This table gives calculated minimum direct gap and volume per atom for 14 crystals of three elements. The calculations used rev-vdW-DF2 and were run in CP2K 2026.2. No calculation is involved in the mean atomic mass, which is obtained from the formula of each crystal.

| crystal | structure | minimum direct gap (eV) | volume per atom (Å³) | mean atomic mass (u) |
|---|---|---|---|---|
| Al5As3P2 | R3m | 2.051 | 22.363 | 42.2 |
| W4Te7Se | P3m1 | 0.328 | 25.915 | 142.3 |
| NbCl3O | P-42_1m | 2.754 | 23.127 | 43.1 |
| WMoS4 | Pm | 1.614 | 18.166 | 68.0 |
| SiPbC2 | P-6m2 | 0.458 | 18.758 | 64.8 |
| Cu2WS4 | P-42m | 1.698 | 21.842 | 62.7 |
| Si2GeN4 | R3m | 2.548 | 9.048 | 26.4 |
| Ca4P2O | I4/mmm | 1.480 | 21.670 | 34.0 |
| ZrHfO4 | P-4m2 | 4.342 | 11.103 | 55.6 |
| ZrSn3Se8 | P-3m1 | 0.777 | 26.720 | 89.9 |
| Li2NiO2 | Immm | 1.054 | 9.447 | 20.9 |
| Cs2PtCl6 | Fm-3m | 1.750 | 29.821 | 74.8 |
| HfPtSe4 | P2/m | 0.512 | 23.684 | 114.9 |
| ZrHfO4 | I4_1/a | 4.338 | 11.119 | 55.6 |

In most cases, a crystal with a larger volume per atom than another also has the higher mean atomic mass of the two. The tendency does not hold for NbCl3O and WMoS4: NbCl3O has the larger volume per atom of the two, 23.127 Å³ against 18.166 Å³, but its mean atomic mass, 43.1 u, is lower than that of WMoS4, 68.0 u. The 3 crystals that contain selenium have a mean volume per atom of 25.440 Å³, compared with 17.860 Å³ for the rest.